**Shear modulus, elastic constant C12, longitudinal speed of sound and band gap for crystals of space group I-42m that contain arsenic**

The table lists shear modulus, elastic constant C12, longitudinal speed of sound and band gap for 7 crystals of space group I-42m that contain arsenic. I calculated all values with PBEsol in GPAW.

```
crystal,shear modulus (GPa),C12 (GPa),longitudinal speed of sound (km/s),band gap (eV)
Ga2CdPbAs4,28,47,3.98,0.00
In2CdSiAs4,29,48,4.33,0.17
Ga2CdSnAs4,31,48,4.35,0.00
Ga2CdGeAs4,35,50,4.55,0.00
Ga2CdSiAs4,37,51,4.80,0.34
Al4SbAs2P,38,53,5.78,1.09
Al4As3P,41,57,6.20,1.24
```

Averaged over the 4 crystals that contain gallium, the band gap is 0.09 eV. For the others it is 0.83 eV. Crystals with a higher elastic constant C12 mostly have a larger band gap too. One exception: Ga2CdGeAs4 has a higher elastic constant C12 than In2CdSiAs4, 50 GPa against 48 GPa, but its band gap is smaller, 0.00 eV against 0.17 eV.

Band gaps calculated with PBEsol are usually smaller than measured ones. Calculations of this kind do not show whether all of these crystals can be made. Some exist only on paper.